Table of lattice parameter a and density for crystals of space group P-4m2 that contain nitrogen

Using UPET with PET-OMat-S+D3(BJ), the lattice parameter a and density were calculated for 10 crystals of space group P-4m2 that contain nitrogen. The table shows the results.

```
crystal	a (Å)	density (g/cm³)
AlBN2	2.79	3.392
YScN2	3.59	4.182
RbTiCuN2	3.57	4.561
GaAlN2	3.14	4.724
YGaN2	3.48	5.303
InAlN2	3.30	5.489
YInN2	3.66	5.697
Ga2AsN	3.61	5.706
InBN2	2.92	6.374
GaInN2	3.35	6.527
```

Sorting by density does not bring the lattice parameter a into any recognisable order for this set. Grouping the crystals helps here: the 4 that contain indium have a mean density of 6.022 g/cm³, the rest a mean of 4.645 g/cm³.